We calculated the minimum optical phonon frequency and volume per atom of 7 crystals of space group Imm2 with r2SCAN+D3(BJ) in the unnamed code, and the table collects the results.

```
crystal    min. optical phonon at Γ (cm⁻¹)  volume per atom (Å³)
LuYAl2O6                             83.02                  9.92
AlGaInAs3                            61.27                 24.25
Mg4CdSe4S                            44.36                 25.63
Zn4CdSe4S                            42.81                 22.83
AgNO2                                38.29                 13.03
Hg3SeS2                              16.99                 26.73
LuYIn2O6                           -127.74                 13.10
```

In this table, the minimum optical phonon frequency and the volume per atom show no clear relation. Of all entries, Hg3SeS2 has the largest volume per atom (26.73 Å³) and LuYAl2O6 has the smallest (9.92 Å³). The 3 crystals that contain oxygen have a mean volume per atom of 12.02 Å³, the others one of 24.86 Å³.

Negative numbers in the phonon table are not real frequencies but imaginary ones. Their presence shows that the crystal is unstable in this form. Some of the crystals here exist only on paper. Calculations of this type do not decide whether they can be made.